**Comparing c-axis lattice thermal conductivity at 300 K and volume per atom in crystals of space group P3m1**

The table below collects the c-axis lattice thermal conductivity at 300 K and volume per atom for 10 crystals of space group P3m1, computed with PBEsol in the unnamed plane-wave code. As for the mean atomic mass, that's read straight off the formula rather than computed.

\begin{tabular}{lrrr}
\hline
crystal & mean atomic mass (u) & c-axis lattice thermal conductivity at 300 K (W/(m K)) & volume per atom (Å³) \\
\hline
Al5GaAs6 & 55 & 30.9 & 22.82 \\
Al5GaSb6 & 78 & 25.0 & 29.08 \\
AlGa3Sb4 & 90 & 21.6 & 28.66 \\
Al6SbAs4P & 51 & 15.3 & 23.39 \\
AlGaInAs3 & 73 & 13.9 & 24.50 \\
AlGa5As2P4 & 54 & 13.1 & 21.23 \\
Ga6SbAs4P & 73 & 12.4 & 23.15 \\
Al6SbP5 & 37 & 8.0 & 21.74 \\
Al3GaIn2As6 & 69 & 7.9 & 24.50 \\
In6SbAs4P & 95 & 7.5 & 28.73 \\
\hline
\end{tabular}

Knowing the volume per atom of one of these crystals wouldn't let us guess its c-axis lattice thermal conductivity at 300 K with any confidence. Here's one grouping: 5 crystals that contain phosphorus, with a mean c-axis lattice thermal conductivity at 300 K of 11.3 W/(m K), and the others, with a mean of 19.9 W/(m K). If we look down the c-axis lattice thermal conductivity at 300 K column, Al5GaAs6 has the highest c-axis lattice thermal conductivity at 300 K, 30.9 W/(m K), while In6SbAs4P has the lowest c-axis lattice thermal conductivity at 300 K, 7.5 W/(m K). Here is a group trend. Moving one element down its column of the periodic table, the c-axis lattice thermal conductivity at 300 K drops each time: Al6SbAs4P 15.3 W/(m K), Ga6SbAs4P 12.4 W/(m K), In6SbAs4P 7.5 W/(m K).